# Crystals of three elements: density and volume per atom

For 8 crystals of three elements, density and volume per atom were calculated with vdW-DF-cx using SIESTA 5.4.2 and are tabulated below. The mean atomic mass is not calculated but follows from the formula.

```json
[
  {"crystal": "Hf3TaN4", "structure": "R-3m", "density (g/cm³)": 14.2, "volume per atom (Å³)": 11.33, "mean atomic mass (u)": 97},
  {"crystal": "AgAuPd2", "structure": "Heusler", "density (g/cm³)": 13.5, "volume per atom (Å³)": 15.93, "mean atomic mass (u)": 129},
  {"crystal": "Pd2BiAs", "structure": "P-6m2", "density (g/cm³)": 10.2, "volume per atom (Å³)": 20.28, "mean atomic mass (u)": 124},
  {"crystal": "La2TeI2", "structure": "R-3m", "density (g/cm³)": 5.8, "volume per atom (Å³)": 37.51, "mean atomic mass (u)": 132},
  {"crystal": "CoNiSi4", "structure": "R-3m", "density (g/cm³)": 4.9, "volume per atom (Å³)": 12.97, "mean atomic mass (u)": 38},
  {"crystal": "Mg3Zn2O5", "structure": "R-3m", "density (g/cm³)": 4.8, "volume per atom (Å³)": 9.72, "mean atomic mass (u)": 28},
  {"crystal": "YSc5N6", "structure": "P4/mmm", "density (g/cm³)": 4.6, "volume per atom (Å³)": 11.86, "mean atomic mass (u)": 33},
  {"crystal": "Li3SbO4", "structure": "I4/mmm", "density (g/cm³)": 4.5, "volume per atom (Å³)": 9.53, "mean atomic mass (u)": 26}
]
```

Where the mean atomic mass is higher, the volume per atom is mostly larger as well. Hf3TaN4 is an exception: its mean atomic mass is higher than that of CoNiSi4 (97 u against 38 u), yet its volume per atom is smaller (11.33 Å³ against 12.97 Å³).